## Computed transverse speed of sound, elastic constant C33 and Poisson's ratio, crystals of space group R3m

This page collects transverse speed of sound, elastic constant C33 and Poisson's ratio for 19 crystals of space group R3m. All values come from PET-OMat-S calculations in UPET.

| crystal | transverse speed of sound (km/s) | C33 (GPa) | Poisson's ratio |
|---|---|---|---|
| V2GaC | 4.310 | 286 | 0.2077 |
| Si3Ge4Sn3 | 2.759 | 114 | 0.2319 |
| YSc3InN5 | 4.561 | 349 | 0.2374 |
| NaBiSeS | 2.016 | 56 | 0.2527 |
| MgGeN2 | 4.077 | 284 | 0.2645 |
| ZrWMoC2 | 3.321 | 374 | 0.2808 |
| CoNi2Pt2 | 2.564 | 358 | 0.3054 |
| Ga3InBBi5 | 1.521 | 72 | 0.3064 |
| Hg5Te4Se | 1.377 | 61 | 0.3116 |
| NiGeTeS | 2.135 | 86 | 0.3133 |
| Co2NiPd2 | 2.727 | 315 | 0.3203 |
| Al2In2AsN5 | 3.071 | 194 | 0.3276 |
| ZnSiAsP | 2.558 | 140 | 0.3313 |
| Mg2Cd2TeSe3 | 1.817 | 70 | 0.3425 |
| MgCd4SeS4 | 1.995 | 85 | 0.3499 |
| TaVC2 | 2.552 | 273 | 0.3758 |
| CuAgBr2 | 1.157 | 61 | 0.4047 |
| Ni2Cu3AgSn2 | 1.407 | 185 | 0.4275 |
| CoNiPtSi3 | 1.476 | 145 | 0.4440 |

In most cases, a higher transverse speed of sound goes together with a lower Poisson's ratio. Compare Al2In2AsN5 with NaBiSeS: Al2In2AsN5 has the higher transverse speed of sound, 3.071 km/s against 2.016 km/s, while its Poisson's ratio of 0.3276 is higher than the 0.2527 of NaBiSeS. With 2.016 km/s and 1.995 km/s, NaBiSeS and MgCd4SeS4 hardly differ in transverse speed of sound. Their Poisson's ratios, 0.2527 and 0.3499, differ clearly.